**Computed density of states near the Fermi level, degree of spin polarisation near the Fermi level and maximum atomic spin moment of crystals that contain silicon**

What you see in the table are the density of states near the Fermi level, degree of spin polarisation near the Fermi level and maximum atomic spin moment of 16 crystals that contain silicon, calculated with WC using FLEUR MaX-R8.1. We took the structures as relaxed with PBEsol and did not relax them again. The mean atomic mass is just the formula's atomic masses averaged, so it is not an output of the calculations.

```
crystal         structure  DOS within 0.2 eV of the Fermi level (states/eV per atom)  degree of spin polarisation (%)  mean atomic mass (u)  max. spin moment of an atom (μB)
MnCdCoSi             P4mm                                                       0.39                                1                 63.59                              2.44
Cr3Si               Fm-3m                                                       0.85                                2                 46.02                              0.55
Co2SiGe            P4/mmm                                                       0.57                                5                 54.65                              0.41
Gd2SiGe              Amm2                                                       0.69                               26                103.80                              7.05
LaCoSi             P4/nmm                                                       0.51                               38                 75.31                              0.36
MnSi                P2_13                                                       0.66                               39                 41.51                              0.94
NbMnSi              P-62m                                                       0.67                               42                 58.64                              0.67
Co3Pd3Si2Ge           P-6                                                       0.90                               47                 69.43                              0.56
CoSi            CsCl type                                                       0.88                               55                 43.51                              0.50
Fe2Si               P-3m1                                                       0.56                               58                 46.59                              2.51
FeSi          zinc blende                                                       1.54                               68                 41.97                              1.06
VNiSi        half-Heusler                                                       1.32                               78                 45.91                              0.69
VFe2Si            Heusler                                                       0.93                               81                 47.68                              0.44
CrFe2Si           Heusler                                                       1.40                               98                 47.94                              1.34
MnFe2Si           Heusler                                                       1.00                               98                 48.68                              2.35
MnCo2Si           Heusler                                                       0.30                               98                 50.22                              2.86
```

If you look for a relation between the maximum atomic spin moment and the degree of spin polarisation near the Fermi level here, you won't find a clear one. Of all the crystals here, Gd2SiGe has the largest maximum atomic spin moment, at 7.05 μB, and LaCoSi has the smallest, at 0.36 μB.